### Poisson's ratio, volume per atom and transverse speed of sound of crystals of two elements

I calculated the Poisson's ratio, volume per atom and transverse speed of sound of 16 crystals of two elements with r2SCAN+rVV10, using VASP, and the values are collected in the table below. The mean atomic mass I list is simply worked out from the formula of each crystal.

<table>
<tr><th>crystal</th><th>Poisson's ratio</th><th>volume per atom (Å³)</th><th>mean atomic mass (u)</th><th>transverse speed of sound (km/s)</th></tr>
<tr><td>Cu2O (Pn-3m)</td><td>0.4861</td><td>12.74</td><td>47.70</td><td>0.76</td></tr>
<tr><td>Fe4N (Pm-3m)</td><td>0.4459</td><td>10.88</td><td>47.48</td><td>1.79</td></tr>
<tr><td>HgPd3 (Cu3Au type)</td><td>0.3976</td><td>16.02</td><td>129.96</td><td>1.65</td></tr>
<tr><td>HfAg3 (Cu3Au type)</td><td>0.3956</td><td>18.29</td><td>125.53</td><td>1.55</td></tr>
<tr><td>CdSe (wurtzite)</td><td>0.3816</td><td>28.61</td><td>95.69</td><td>1.58</td></tr>
<tr><td>Al3Ir (P-6m2)</td><td>0.3484</td><td>15.03</td><td>68.29</td><td>2.44</td></tr>
<tr><td>Nb3Au (Pm-3n)</td><td>0.3449</td><td>17.86</td><td>118.92</td><td>2.49</td></tr>
<tr><td>Al3Ir (Pmm2)</td><td>0.3362</td><td>14.25</td><td>68.29</td><td>2.78</td></tr>
<tr><td>Hf2Pd (I4/mmm)</td><td>0.3216</td><td>19.01</td><td>154.47</td><td>2.12</td></tr>
<tr><td>CeO2 (fluorite)</td><td>0.3189</td><td>13.28</td><td>57.37</td><td>3.36</td></tr>
<tr><td>SrF2 (fluorite)</td><td>0.3019</td><td>16.03</td><td>41.87</td><td>2.87</td></tr>
<tr><td>MnRh (CsCl type)</td><td>0.2934</td><td>13.73</td><td>78.92</td><td>3.11</td></tr>
<tr><td>ScGa3 (Cu3Au type)</td><td>0.2743</td><td>16.71</td><td>63.53</td><td>2.69</td></tr>
<tr><td>TaB2 (P6/mmm)</td><td>0.2346</td><td>9.12</td><td>67.52</td><td>4.09</td></tr>
<tr><td>VTe2 (Pa-3)</td><td>0.2097</td><td>25.74</td><td>102.05</td><td>2.61</td></tr>
<tr><td>BP (zinc blende)</td><td>0.1201</td><td>11.60</td><td>20.89</td><td>7.66</td></tr>
</table>

The transverse speed of sound ranges from 0.76 km/s for Cu2O up to 7.66 km/s for BP. As far as I can see, transverse speed of sound tends to drop as Poisson's ratio rises in this set. Compare CeO2 with VTe2. The Poisson's ratio of CeO2 is 0.3189, that of VTe2 0.2097, but the transverse speed of sound of CeO2, 3.36 km/s, is higher than that of VTe2, 2.61 km/s.